Listed below are 6 crystals that contain oxygen with their minimum direct gap and maximum zone-centre phonon frequency without LO shift. These are calculated values, obtained with PBEsol in GPAW. Unlike the other columns, the mean atomic mass is taken from the formula rather than from the calculations.

| crystal | minimum direct gap (eV) | max. phonon at Γ, no LO shift (cm⁻¹) | mean atomic mass (u) |
|---|---|---|---|
| Ca4SbAsO (I4mm) | 1.248 | 387.27 | 53.3 |
| KNbO3 (cubic perovskite) | 2.153 | 478.00 | 36.0 |
| HfSO (P2_13) | 3.464 | 606.06 | 75.5 |
| ScAl2InO6 (R3) | 3.493 | 695.29 | 31.0 |
| LaLuAl2O6 (Imm2) | 4.364 | 747.35 | 46.4 |
| TaBO4 (I4_1/amd) | 3.583 | 985.36 | 42.6 |

Of the crystals in the table, LaLuAl2O6 has the largest minimum direct gap, at 4.364 eV, and Ca4SbAsO has the smallest minimum direct gap, at 1.248 eV. The maximum zone-centre phonon frequency without LO shift and the minimum direct gap tend to rise together: crystals with a higher maximum zone-centre phonon frequency without LO shift mostly show a larger minimum direct gap. This does not hold for TaBO4 and LaLuAl2O6. The maximum zone-centre phonon frequency without LO shift of TaBO4 is higher, at 985.36 cm⁻¹ against 747.35 cm⁻¹, but its minimum direct gap is smaller, at 3.583 eV against 4.364 eV.